Calculated values of formation energy and band gap for 13 crystals that contain oxygen follow. Method: PBE, program: CP2K. Mean atomic mass comes from the formula, not from the calculations.

| crystal | mean atomic mass (u) | formation energy (eV/atom) | band gap (eV) |
|---|---|---|---|
| CoPb2TeO6 (Fm-3m) | 69.7 | -0.84 | 0.000 |
| Al2O3 (C2/m) | 20.4 | -2.99 | 4.431 |
| ZrHf4C4O (R3m) | 86.9 | -1.39 | 0.000 |
| ZrSnPb2O6 (Fm-3m) | 72.0 | -1.87 | 2.453 |
| SiGeO4 (F222) | 27.5 | -2.17 | 3.961 |
| AlGaWO6 (P-42_1m) | 41.8 | -2.28 | 1.288 |
| ScAlGa2O6 (P4/mmm) | 30.7 | -1.48 | 0.000 |
| Sc2TaNbO8 (P2) | 41.0 | -3.16 | 3.604 |
| WSnO5 (Pc) | 54.6 | -1.71 | 0.653 |
| Zr2TiPb3O9 (Amm2) | 66.4 | -2.38 | 2.691 |
| WSi3O8 (C2) | 33.0 | -2.39 | 1.238 |
| LaYAl2O6 (R32) | 37.8 | -3.24 | 4.648 |
| SrTaNb2O6 (Amm2) | 55.0 | -2.27 | 0.000 |

Where the band gap is larger, the formation energy is usually lower. Counterexample: SiGeO4, band gap 3.961 eV, formation energy -2.17 eV/atom, against WSi3O8, band gap 1.238 eV, formation energy -2.39 eV/atom. The band gap is larger for SiGeO4, the formation energy higher. As is usual for PBE, these band gaps are likely smaller than the measured ones. Calculations of this kind do not show whether all of these crystals can be made. Some of them exist only on paper.